### Table of mean nearest-neighbour distance, maximum atomic spin moment and density for crystals of two elements

The mean nearest-neighbour distance, maximum atomic spin moment and density of 17 crystals of two elements were calculated with PBEsol in VASP and are tabulated below.

```
crystal	structure	mean nearest-neighbour distance (Å)	max. spin moment of an atom (μB)	density (g/cm³)
GdY	WC type	3.495	7.0	6.6
EuTe	rock salt	3.186	6.6	7.2
AmO2	fluorite	2.303	5.2	12.1
FeO	rock salt	2.124	3.6	6.2
Fe3Pd	R-3m	2.496	2.7	9.1
Fe3Ni2	P4/mmm	2.443	2.5	8.8
Co5Pd2	C2/m	2.448	1.8	10.3
Fe2Sn	Cmmm	2.463	1.8	9.1
Co5Rh	C2/m	2.443	1.7	10.0
Co6Ru	Cmcm	2.320	1.6	9.4
CoAu3	Cu3Au type	2.803	1.6	17.3
CoCu5	C2/m	2.498	1.3	9.3
Co7Mo6	R-3m	2.446	0.9	10.3
Ni3Pd	Cu3Au type	2.535	0.7	10.2
Ni3Pd	P-6m2	2.464	0.7	10.1
Mn3Si	Pm-3n	2.263	0.6	7.5
CeAl4	I4/mmm	2.688	0.5	4.2
```

Across the table, density does not follow mean nearest-neighbour distance in any evident way. Of the crystals listed, GdY has the largest mean nearest-neighbour distance (3.495 Å) and FeO the smallest mean nearest-neighbour distance (2.124 Å).